Calculated quantities: shear modulus and mean nearest-neighbour distance. Set: 17 crystals of space group P3m1. Method: PBEsol+D3(BJ). Program: SIESTA.

```
crystal    shear modulus (GPa)  mean nearest-neighbour distance (Å)
Cd2HgSe3                 11.99                                2.604
Al3P2N                   48.86                                2.127
Ga4TeSeS2                25.90                                2.430
AlInAs2                  31.39                                2.494
GeSiC2                  168.30                                1.909
MgGeN2                   68.12                                1.881
AlInP2                   36.61                                2.405
MgZnSe2                  17.24                                2.475
AlIn5P6                  32.78                                2.488
Zn2PBr                   15.87                                2.355
Ga3As2P                  46.00                                2.395
Ga2AsP                   46.50                                2.375
AlGa2As3                 42.15                                2.442
Cd2HgTe3                 12.59                                2.767
Al2PN                    53.77                                2.021
MgSnN2                   54.07                                2.050
InAlN2                   73.60                                1.950
```

Mean nearest-neighbour distance ranges from 1.881 Å for MgGeN2 to 2.767 Å for Cd2HgTe3. Crystals with a higher shear modulus mostly have a smaller mean nearest-neighbour distance. The tendency does not hold for AlGa2As3 compared with Zn2PBr. Although the shear modulus of AlGa2As3 is higher (42.15 GPa against 15.87 GPa), its mean nearest-neighbour distance, 2.442 Å, is larger than the 2.355 Å of Zn2PBr.